## Point defects in crystals that contain zinc: maximum atomic spin moment and gap between filled and empty levels

Listed below are 12 point defects in crystals that contain zinc together with their maximum atomic spin moment and gap between filled and empty levels, each obtained from an HSE06 calculation in the unnamed plane-wave code. The crystal structures were relaxed beforehand with r2SCAN, a different method from the one used for the values here.

```
crystal     crystal structure                                       defect  max. spin moment of an atom (μB)  gap between filled and empty levels (eV)
ZnO                       R3m   Zn vacancy (site 1 of 4), cell of 31 atoms                               0.5                                       0.4
Ba3ZnN2O               P4/mmm                   Ge-doped, cell of 28 atoms                               0.2                                       0.0
ZnMoO4                      –            Li-doped, sheet, cell of 36 atoms                               0.2                                       0.3
Zn3Al2Se6                  R3                   Sn-doped, cell of 44 atoms                               0.2                                       0.7
InGaZnO4                 Imma          Zn-on-In antisite, cell of 28 atoms                               0.1                                       0.0
ZnCu2SiS4              Pmn2_1                   As-doped, cell of 32 atoms                               0.2                                       0.7
Cu2ZnSnSe4              I-42m                   Mo-doped, cell of 40 atoms                               1.5                                       0.9
ZnSe              zinc blende  middle pair of Fe dopants, cell of 54 atoms                               3.5                                       2.4
Zn4SeS3                 P-43m                   Ga-doped, cell of 32 atoms                               0.2                                       0.2
Ba2ZnAsN               P2_1/m             N interstitial, cell of 31 atoms                               0.2                                       1.2
ZnS                  wurtzite                   Pd-doped, cell of 36 atoms                               1.0                                       1.2
ZnTe              zinc blende                   Rh-doped, cell of 32 atoms                               1.7                                       1.1
```

Averaged over the 4 crystals that contain oxygen, the gap between filled and empty levels is 0.2 eV. For the remaining crystals the average is 1.1 eV. The maximum atomic spin moment and the gap between filled and empty levels broadly rise together: entries whose maximum atomic spin moment is larger mostly have a gap between filled and empty levels that is larger too. One departure from the trend involves the Zn vacancy in ZnO and the N interstitial in Ba2ZnAsN. The maximum atomic spin moment is 0.5 μB for the Zn vacancy in ZnO and 0.2 μB for the N interstitial in Ba2ZnAsN, whereas the gap between filled and empty levels is 0.4 eV and 1.2 eV respectively, so the gap between filled and empty levels of the Zn vacancy in ZnO is smaller despite its larger maximum atomic spin moment.